## Computed minimum direct gap and ionisation energy for films that contain germanium

Calculated values of minimum direct gap and ionisation energy for 11 films that contain germanium are collected in the table. All calculations used HSE06 and were run in VASP. All structures were first relaxed with PBEsol and then used for these calculations.

\begin{tabular}{lrrrr}
\hline
crystal & crystal structure & film & minimum direct gap (eV) & ionisation energy (eV) \\
\hline
GeO2(100) & rutile & 6.6 Å & 4.181 & 9.7 \\
MgGeO3(100) & C2/m & 18.5 Å & 4.709 & 9.2 \\
TiGeO4(010) & Cmmm & 9.6 Å & 2.305 & 8.6 \\
GeSnO4(001) & P2\_1/c & 7.4 Å & 2.261 & 8.5 \\
SiGe2F(001) & – & 10 Å, H-capped, F at the surface & 1.399 & 7.4 \\
MgGeN2(11-20) & P3m1 & 9.6 Å & 1.973 & 5.6 \\
Si2GeSn(11-20) & R3m & 4.1 Å, H-capped & 2.777 & 5.4 \\
Si2Ge(100) & C2/m & 5.8 Å, H-capped & 2.253 & 5.3 \\
Si3Ge2(001) & C2/m & 10.6 Å, H-capped & 1.974 & 5.3 \\
Ge2TeS(11-20) & R3m & 4.0 Å & 1.533 & 5.2 \\
Ge2SnSe3(11-20) & P3m1 & 8.0 Å & 1.220 & 5.1 \\
\hline
\end{tabular}

The minimum direct gap ranges from 1.220 eV for Ge2SnSe3(11-20) to 4.709 eV for MgGeO3(100). Ordered by minimum direct gap, the crystals fall roughly into the same order of ionisation energy. Si2Ge(100) is an exception: its minimum direct gap is larger than that of SiGe2F(001) (2.253 eV against 1.399 eV), yet its ionisation energy is lower (5.3 eV against 7.4 eV). Another counterexample concerns Si2GeSn(11-20) and GeSnO4(001). Although Si2GeSn(11-20) has the larger minimum direct gap of the two (2.777 eV versus 2.261 eV), its ionisation energy is lower (5.4 eV versus 8.5 eV). The 4 crystals that contain oxygen have a mean minimum direct gap of 3.364 eV, the others one of 1.876 eV. GeSnO4(001) and Si2Ge(100) are almost alike in minimum direct gap, at 2.261 eV and 2.253 eV, while their values of ionisation energy, 8.5 eV and 5.3 eV, are well apart.